## Bulk modulus, formation energy and shear modulus across crystals of four elements

The 8 crystals of four elements in the table below are compared by their bulk modulus, formation energy and shear modulus. Every entry is a calculated value, obtained with SevenNet-0 as implemented in SevenNet.

```
crystal            bulk modulus (GPa)  formation energy (eV/atom)  shear modulus (GPa)
Zn6TeSeS4 (P3m1)                 62.6                      −0.703                   23
TaNbWP3 (Amm2)                  198.3                      −0.768                   67
NiPtIr2Ge4 (Pm)                 136.0                      −0.404                   30
Mg4SiSnO8 (F-43m)               143.6                      −2.501                   71
MgZn2SnO4 (C2/m)                 88.2                      −1.481                   29
Al3CoNi3Pt (Pm)                 169.7                      −0.626                   52
Al2CuPSe2 (I-4m2)                69.6                      −0.638                   24
TiPtSiGe (Pm)                   134.0                      −0.578                   32
```

The spread in bulk modulus is bounded by Zn6TeSeS4, at 62.6 GPa, and TaNbWP3, at 198.3 GPa. As a rule, though not without exceptions, the shear modulus rises with the bulk modulus. One departure from the rule concerns TaNbWP3 and Mg4SiSnO8. Although TaNbWP3 has the higher bulk modulus (198.3 GPa, compared with 143.6 GPa), its shear modulus of 67 GPa is lower than the 71 GPa of Mg4SiSnO8.